# Results for crystals of two elements: density, minimum optical phonon frequency and shear modulus

Below you will find density, minimum optical phonon frequency and shear modulus of 10 crystals of two elements. The numbers come from PBE calculations run in CP2K. The average atomic mass needs no calculation of this kind, since the formula fixes it.

```
crystal  structure  density (g/cm³)  mean atomic mass (u)  min. optical phonon at Γ (cm⁻¹)  shear modulus (GPa)
Ge5Pb3          Cm             6.60                123.09                               21                 20.7
YB2         P6/mmm             5.04                 36.84                              346                152.1
GaPb4       I4/mmm            10.03                179.70                              -78                  7.1
Al2Ru       I4/mmm             6.14                 51.68                              249                122.1
NbMo2       I4/mmm             9.47                 94.94                              186                 97.6
RuP2          Pnnm             6.09                 54.34                              189                141.2
SiC           R-3m             3.01                 20.05                              203                166.5
Ge3Pb         C2/m             6.16                106.27                               28                 24.5
Ta2S5         Cmmm             5.07                 74.60                              -99                 31.8
MoPb2       P6_222            12.38                170.12                               42                 36.4
```

In most cases a higher shear modulus goes along with a lower mean atomic mass. MoPb2 and Ge3Pb are a case where it does not hold. MoPb2 has 36.4 GPa for shear modulus and Ge3Pb has 24.5 GPa, yet the mean atomic mass of MoPb2 is higher, at 170.12 u against 106.27 u. For shear modulus, the range runs from 7.1 GPa for GaPb4 up to 166.5 GPa for SiC. Negative values in the phonon table are imaginary frequencies, written with a minus sign. Where one appears, the structure is not stable in this form.